# Worked example: mean nearest-neighbour distance, formation energy, density and minimum direct gap of crystals that contain lithium

For this exercise we calculated the mean nearest-neighbour distance, formation energy, density and minimum direct gap of 8 crystals that contain lithium with TM, using VASP, and collected the results in the table.

```
crystal               mean nearest-neighbour distance (Å)  formation energy (eV/atom)  density (g/cm³)  minimum direct gap (eV)
LiInO2 (R-3m)                                       2.210                      −1.856              5.9                     2.60
LiInS2 (R-3m)                                       2.629                      −1.028              4.2                     2.10
LiInS2 (I-42d)                                      2.419                      −1.008              3.5                     2.43
LiInSe2 (R-3m)                                      2.755                      −0.875              5.5                     1.30
Li2SnTe3 (Imm2)                                     2.701                      −0.583              4.5                     0.76
Li2SiTe3 (Imm2)                                     2.558                      −0.515              4.1                     0.36
LiAlC (half-Heusler)                                2.110                      −0.150              2.6                     3.35
LiGaC (half-Heusler)                                2.135                       0.071              4.9                     1.94
```

No crystal in the table exceeds LiInSe2 in mean nearest-neighbour distance (2.755 Å), and none falls below LiAlC (2.110 Å). Compare the mean nearest-neighbour distance with the minimum direct gap: where the first is larger, the second is usually smaller. A counterexample is found in LiInS2 (I-42d) and LiGaC: 2.419 Å against 2.135 Å in mean nearest-neighbour distance, so LiInS2 (I-42d) has the larger mean nearest-neighbour distance, but 2.43 eV against 1.94 eV in minimum direct gap, so its minimum direct gap is larger. Along LiInO2 2.210 Å, LiInS2 (R-3m) 2.629 Å, LiInSe2 2.755 Å, where a single element is replaced by the next one down its group, the mean nearest-neighbour distance increases steadily. LiAlC (2.110 Å) and LiGaC (2.135 Å) are close in mean nearest-neighbour distance, yet they stand well apart in minimum direct gap, at 3.35 eV and 1.94 eV.